## Table of elastic constant C44 and longitudinal speed of sound for crystals that contain platinum

This page collects the calculated elastic constant C44 and longitudinal speed of sound of 9 crystals that contain platinum, obtained with MACE-MPA-0 in MACE 0.3.16. Unlike the other columns, the mean atomic mass is taken from the formula.

| crystal | structure | C44 (GPa) | longitudinal speed of sound (km/s) | mean atomic mass (u) |
|---|---|---|---|---|
| Ta4PtSnC4 | P3m1 | 9 | 3.467 | 108.6 |
| Al3Pt | Cu3Au type | 17 | 4.735 | 69.0 |
| Cu2Pt3 | P-3m1 | 29 | 3.447 | 142.5 |
| CuPtRuMo9 | P4mm | 53 | 4.973 | 101.9 |
| CuPtMo6 | Pm-3 | 60 | 6.016 | 104.3 |
| HfPtSi | half-Heusler | 72 | 4.792 | 133.9 |
| CoPt3Si4 | I4mm | 79 | 5.131 | 94.6 |
| FeCo6Pt7 | P4/mmm | 133 | 4.940 | 126.8 |
| NiPtRu2 | P4mm | 148 | 5.366 | 114.0 |

In most cases, a crystal with a higher elastic constant C44 also has a higher longitudinal speed of sound. FeCo6Pt7 and CuPtMo6 are an exception. With 133 GPa against 60 GPa, FeCo6Pt7 has the higher elastic constant C44, yet its longitudinal speed of sound of 4.940 km/s is lower than the 6.016 km/s of CuPtMo6.